## Table of density, volume per atom and effective hole mass for crystals that contain selenium

The density, volume per atom and effective hole mass of 13 crystals that contain selenium were calculated with r2SCAN+D3(BJ), using VASP, and are given in the table. Mean atomic mass is taken from the formula alone.

```
crystal     structure  density (g/cm³)  mean atomic mass (u)  volume per atom (Å³)  hole mass (mₑ)
HSe          P4_12_12            3.644                  40.0                18.223             1.7
In4SeS3         P-6m2            4.834                  79.3                27.241             0.3
Ga2Se5           C2/m            5.101                  76.3                24.846             0.7
Ga4In4Se7S         Pm            5.162                  82.7                26.600             0.3
InSbSe             Pm            5.215                 105.2                33.490             0.9
In8Se7S           R3m            5.319                  94.0                29.331             0.2
ScSbTeSe2         R3m            5.536                  90.5                27.131             0.5
In2TeSe          P3m1            5.538                 109.1                32.697             0.2
AgBiP2Se6         R-3            5.542                  85.3                25.548             1.4
NbAuSe2O7        Cmcm            6.084                  50.9                13.890             2.4
Mo4Te3SeS4         Pm            6.283                  81.2                21.446             1.2
HfSeS          P2_1/m            6.728                  96.5                23.805             0.3
WSeS             P3m1            8.498                  98.3                19.206             1.0
```

Effective hole mass tends to be smaller where volume per atom is larger. One exception: the volume per atom of InSbSe is larger than that of Ga4In4Se7S, 33.490 Å³ against 26.600 Å³, yet its effective hole mass, 0.9 mₑ, is larger than 0.3 mₑ. ScSbTeSe2 and HfSeS give another counterexample. The volume per atom of ScSbTeSe2, 27.131 Å³, is larger than the 23.805 Å³ of HfSeS, while the effective hole mass of ScSbTeSe2, 0.5 mₑ, is larger than the 0.3 mₑ of HfSeS. Effective hole mass averages 0.4 mₑ over the 5 crystals that contain indium and 1.1 mₑ over the remaining ones.